The table below holds calculated values of band gap, ionisation energy and mean nearest-neighbour distance for 9 sheets that contain selenium. All of them come from PBE+D3(BJ) runs in VASP.

| crystal | form | band gap (eV) | ionisation energy (eV) | mean nearest-neighbour distance (Å) |
|---|---|---|---|---|
| ZnSe | 4 layers | 1.695 | 5.659 | 2.518 |
| WSe2 | parallel, Se over Se | 1.438 | 5.033 | 2.538 |
| MoSe2 | parallel, Se over Se | 1.385 | 5.259 | 2.530 |
| ZrHf2SeS5 | 2 layers | 0.826 | 6.047 | 2.550 |
| Ta2Se5 | 2 layers | 0.625 | 6.059 | 2.391 |
| Sc4Te3Se3 | 2 layers | 0.464 | 5.390 | 2.706 |
| ZrHfSe3S | 2 layers | 0.416 | 5.620 | 2.605 |
| Hf3TiSe7S | 2 layers | 0.303 | 5.535 | 2.552 |
| Hf2TiSe6 | single layer | 0.000 | 5.248 | 2.610 |

- Of all entries, ZnSe reaches the largest band gap (1.695 eV), while Hf2TiSe6 stays at the smallest (0.000 eV).
- Crystals with a larger band gap mostly have a smaller mean nearest-neighbour distance.
- Compare WSe2 with Ta2Se5: WSe2 has the larger band gap (1.438 eV versus 0.625 eV) but the larger mean nearest-neighbour distance (2.538 Å versus 2.391 Å).
- Averaged over the 4 crystals that contain hafnium, the band gap is 0.386 eV. The remaining crystals average 1.121 eV.